# Minimum direct gaps in a set of crystals that contain sulfur

Listed here are 10 crystals that contain sulfur with their minimum direct gaps, calculated at the DD-r2SCANH level using VASP 6.6.1. The crystal structures were relaxed beforehand with a different method, r2SCAN. Unlike the other columns, the mean atomic mass was not calculated but derived from the formula of each crystal.

| crystal | structure | mean atomic mass (u) | minimum direct gap (eV) |
|---|---|---|---|
| IrSbS | P2_13 | 115 | 2.21 |
| HfS2 | Fd-3m | 81 | 1.68 |
| ScAuS2 | R-3m | 77 | 3.12 |
| Sn2SeS3 | R-3m | 69 | 1.87 |
| AlAgSeS | I2_12_12_1 | 61 | 3.26 |
| ZrS2 | Fd-3m | 52 | 1.44 |
| Ga2S3 | I4_1md | 47 | 4.49 |
| GeS2 | I-42d | 46 | 4.31 |
| ZnBeS2 | I-42d | 35 | 4.62 |
| SiS2 | I-42d | 31 | 4.86 |

Among these crystals, the minimum direct gap reaches its maximum of 4.86 eV for SiS2 and its minimum of 1.44 eV for ZrS2. A larger minimum direct gap usually goes with a lower mean atomic mass in this table. IrSbS does not fit this tendency: its minimum direct gap is larger than that of ZrS2 (2.21 eV against 1.44 eV), yet its mean atomic mass is higher (115 u against 52 u).